**Films with (110) faces that contain palladium and their calculated work function, mean nearest-neighbour distance and surface energy**

The table lists the work function, mean nearest-neighbour distance and surface energy of 14 films with (110) faces that contain palladium, calculated with PBEsol in the unnamed code.

| crystal | crystal structure | film | work function (eV) | mean nearest-neighbour distance (Å) | surface energy (J/m²) |
|---|---|---|---|---|---|
| ScPdSb(110) | half-Heusler | 11.1 Å | 3.932 | 2.6605 | 1.40 |
| LiMnPd2(110) | Heusler | 8.5 Å | 4.176 | 2.5710 | 1.45 |
| TiPdSi(110) | half-Heusler | 6.2 Å | 4.199 | 2.4489 | 2.24 |
| ZnPdRuPb(110) | P4mm | 11.4 Å | 4.465 | 2.6400 | 1.02 |
| AlPd(110) | P2_13 | 13.7 Å | 4.580 | 2.5252 | 1.95 |
| MnFePdSi(110) | F-43m | 8.2 Å | 4.762 | 2.4271 | 1.91 |
| PdAsSe(110) | P2_13 | 4.3 Å | 4.862 | 2.4169 | 0.78 |
| PdSe2(110) | Pa-3 | 9.0 Å | 4.918 | 2.4293 | 0.67 |
| NiPd(110) | P4/mmm | 5.6 Å | 5.060 | 2.5380 | 2.12 |
| CoPd(110) | Pmmm | 8.5 Å | 5.091 | 2.4626 | 1.87 |
| CoNiPd2(110) | Pmm2 | 8.5 Å | 5.132 | 2.4670 | 1.85 |
| CuPd(110) | CsCl type | 10.5 Å | 5.153 | 2.5487 | 1.76 |
| AuPd(110) | P4/mmm | 6.0 Å | 5.455 | 2.7904 | 1.67 |
| PdPt2(110) | I4/mmm | 5.9 Å | 5.569 | 2.7089 | 2.17 |

The surface energy shows no systematic dependence on the work function among these crystals. With almost equal work function, 4.176 eV for LiMnPd2(110) and 4.199 eV for TiPdSi(110), the two crystals still differ markedly in surface energy, at 1.45 J/m² and 2.24 J/m².